# Calculated band gaps of crystals that contain yttrium

Below are calculated values for 16 crystals that contain yttrium. The table gives the band gaps, computed with PBE in GPAW. These calculations start from structures relaxed with a different method, r2SCAN. The mean atomic mass comes from the formula, not from the calculations.

```
crystal      structure  mean atomic mass (u)  band gap (eV)
YIr2       cubic Laves                157.78          0.000
YSn2       cubic Laves                108.78          0.000
YBiCl6          P4/mmm                 63.82          2.523
La2YTaO7          Cmmm                 59.97          3.339
YTaO4             Cmmm                 55.64          2.756
YCl3         ReO3 type                 48.81          3.982
YAl2       cubic Laves                 47.62          0.000
NaYS2             R-3m                 44.00          2.293
Y3CF5            P-62m                 41.52          1.256
YAl2Si2          P-3m1                 39.81          0.000
YScAlN3           P3m1                 33.81          0.347
Y3H5C            P-62m                 31.53          0.000
Y2Si2O7           C2/m                 31.45          4.960
YAlF6           P4/mmm                 28.73          6.515
YSc2Al3N6         Amm2                 28.65          0.904
YB6              Pm-3m                 21.97          0.000
```

The 3 crystals that contain oxygen have a mean band gap of 3.685 eV. The others have a mean of 1.371 eV. No clear link between the band gap and the mean atomic mass appears in these results.